**Change in volume per atom and distance to the site's neighbours of point defects in crystals that contain tin**

The numbers below are calculated, not measured. They give change in volume per atom and distance to the site's neighbours for 14 point defects in crystals that contain tin, from HSE06 runs in the unnamed plane-wave code.

| crystal | crystal structure | defect | change in volume (%) | mean distance to neighbours (Å) |
|---|---|---|---|---|
| Ir5Sn7 | I4mm | Pt-doped, cell of 36 atoms | 0.37 | 2.79 |
| ZnCuAgSnTe4 | I-4 | Ti-doped, cell of 32 atoms | -1.03 | 2.63 |
| Au5Sn | R32 | Ca-doped, cell of 24 atoms | 0.88 | 3.01 |
| BaAu2SnS4 | C222_1 | Pb-doped, cell of 32 atoms | 0.36 | 2.53 |
| Sn2PbTeSe2 | P2_1 | Au-doped, cell of 24 atoms | -0.86 | 3.13 |
| AuSn | NiAs type | 4.17% Si | -1.30 | 2.64 |
| PtSn2 | fluorite | Al-doped, cell of 24 atoms | -1.95 | 2.70 |
| SrSnO3 | Imma | 2.78% S | 2.15 | 2.36 |
| Cu2ZnSnS4 | I-4 | 12.5% Si | -1.13 | 2.16 |
| Sn | diamond | Te-doped, cell of 32 atoms | 1.81 | 3.00 |
| Ag4SnBi | F-43m | Si-doped, cell of 24 atoms | -2.11 | 3.35 |
| Ba5Ga5Sn | P-6m2 | Hf-doped, cell of 33 atoms | -3.41 | 3.37 |
| Ga4SnSb2Te | I-42m | P-doped, cell of 32 atoms | -2.72 | 2.43 |
| CoSn2 | I4/mcm | Ni-doped, cell of 24 atoms | 0.57 | 2.72 |

I looked for a relation between distance to the site's neighbours and change in volume per atom. In this table there isn't a clear one. The distance to the site's neighbours ranges from 2.16 Å for Cu2ZnSnS4 with 12.5% Si to 3.37 Å for Hf-doped Ba5Ga5Sn. Al-doped PtSn2 and Ni-doped CoSn2 have nearly the same distance to the site's neighbours, 2.70 Å and 2.72 Å. Their changes in volume per atom differ clearly: -1.95 % against 0.57 %.